### Density of states near the Fermi level and formation energy across a set of crystals that contain tin

The table summarizes r2SCAN results from VASP for the density of states near the Fermi level and formation energy of 10 crystals that contain tin.

```
crystal            DOS within 0.2 eV of the Fermi level (states/eV per atom)  formation energy (eV/atom)
Li2AgSn (Heusler)                                                       0.28                     −0.2837
Si3Sn5C2 (Cm)                                                           0.33                      0.5047
SiSn3 (P3m1)                                                            0.05                      0.1379
PdSn (Pnma)                                                             0.23                     −0.5063
Pt2SiSn (Pmn2_1)                                                        0.27                     −0.5921
Au4SnSb (R3)                                                            0.37                      0.0539
InNiSn (I4/mmm)                                                         0.36                     −0.1196
In3Ag3Sn2 (Pmm2)                                                        0.35                      0.1054
Ni2PdSn (Heusler)                                                       0.56                     −0.2030
Si3Sn4C (Pmm2)                                                          0.16                      0.4331
```

Knowing the formation energy of a crystal here tells us little about its density of states near the Fermi level. The formation energy spans from −0.5921 eV/atom for Pt2SiSn up to 0.5047 eV/atom for Si3Sn5C2.